The Young's modulus and elastic constant C33 of 16 crystals of two elements follow. They were calculated with MACE 0.3.16, using MACE-MPA-0.

```
crystal  structure  Young's modulus (GPa)  C33 (GPa)
SiO2        rutile                 489.47      682.5
Zr8O13         R-3                  81.66      191.2
SrGa2       P6/mmm                  75.67       60.4
Al5In2        R-3m                  30.31       80.8
Cu2Ag3      P4/nmm                  76.01      105.4
Si9C         I-4m2                 115.15      145.6
Ga2O3         R-3c                 219.88      302.4
SiGe         P-6m2                 117.83      175.1
CuAu        P4/mmm                  92.43      141.3
AgAu        P4/mmm                  72.81      124.2
MnFe2    CdI2 type                 191.31      315.3
GeTe           R3m                  38.58       32.2
CdSe      wurtzite                  35.34       68.6
Fe3Ni2        R-3m                 140.30      337.1
TaCu5         R-3c                 114.46      222.6
CoAg        P4/nmm                 106.31      127.1
```

The Young's modulus and the elastic constant C33 tend to rise together. A higher Young's modulus usually comes with a higher elastic constant C33. Compare SrGa2 and Al5In2. The Young's modulus of SrGa2 is higher: 75.67 GPa against 30.31 GPa. But its elastic constant C33 is lower: 60.4 GPa against 80.8 GPa.